## Crystals that contain mercury: shear modulus, maximum zone-centre phonon frequency without LO shift and bulk modulus

Calculated here with PET-MAD-S 1.6 in UPET: shear modulus, maximum zone-centre phonon frequency without LO shift and bulk modulus of 12 crystals that contain mercury, one row per crystal.

```json
[
  {"crystal": "ZnBe3Hg2Te6 (P3m1)", "shear modulus (GPa)": 24, "max. phonon at Γ, no LO shift (cm⁻¹)": 481.33, "bulk modulus (GPa)": 46.82},
  {"crystal": "Mg2Cd2HgS5 (R3m)", "shear modulus (GPa)": 16, "max. phonon at Γ, no LO shift (cm⁻¹)": 377.66, "bulk modulus (GPa)": 58.05},
  {"crystal": "Mg2Hg4Se3S3 (P3m1)", "shear modulus (GPa)": 15, "max. phonon at Γ, no LO shift (cm⁻¹)": 356.50, "bulk modulus (GPa)": 50.18},
  {"crystal": "Li4MgHg2Ge (R3m)", "shear modulus (GPa)": 15, "max. phonon at Γ, no LO shift (cm⁻¹)": 354.57, "bulk modulus (GPa)": 40.16},
  {"crystal": "Hg2GeSnSb3P (P1)", "shear modulus (GPa)": 19, "max. phonon at Γ, no LO shift (cm⁻¹)": 321.68, "bulk modulus (GPa)": 47.44},
  {"crystal": "Hg4PTe2Br (Pmm2)", "shear modulus (GPa)": 9, "max. phonon at Γ, no LO shift (cm⁻¹)": 317.13, "bulk modulus (GPa)": 30.75},
  {"crystal": "Mg3ZnHg2Te6 (P3m1)", "shear modulus (GPa)": 12, "max. phonon at Γ, no LO shift (cm⁻¹)": 281.45, "bulk modulus (GPa)": 37.42},
  {"crystal": "ZnHg4S5 (I-4m2)", "shear modulus (GPa)": 17, "max. phonon at Γ, no LO shift (cm⁻¹)": 278.26, "bulk modulus (GPa)": 58.23},
  {"crystal": "Hg4SeS3 (Pmm2)", "shear modulus (GPa)": 13, "max. phonon at Γ, no LO shift (cm⁻¹)": 264.93, "bulk modulus (GPa)": 51.74},
  {"crystal": "Zn5HgTe5Se (P3m1)", "shear modulus (GPa)": 22, "max. phonon at Γ, no LO shift (cm⁻¹)": 216.16, "bulk modulus (GPa)": 46.56},
  {"crystal": "ZnHgSe2 (P3m1)", "shear modulus (GPa)": 19, "max. phonon at Γ, no LO shift (cm⁻¹)": 206.14, "bulk modulus (GPa)": 52.13},
  {"crystal": "Hg3Bi2 (Pn-3m)", "shear modulus (GPa)": 2, "max. phonon at Γ, no LO shift (cm⁻¹)": 94.29, "bulk modulus (GPa)": 36.73}
]
```

Knowing the maximum zone-centre phonon frequency without LO shift of a crystal here says little about its shear modulus. ZnBe3Hg2Te6 has the highest maximum zone-centre phonon frequency without LO shift of the set, 481.33 cm⁻¹, while the lowest maximum zone-centre phonon frequency without LO shift is that of Hg3Bi2, 94.29 cm⁻¹. Hg2GeSnSb3P and Hg4PTe2Br have nearly the same maximum zone-centre phonon frequency without LO shift (321.68 cm⁻¹ and 317.13 cm⁻¹), but their shear modulus differs clearly: 19 GPa against 9 GPa.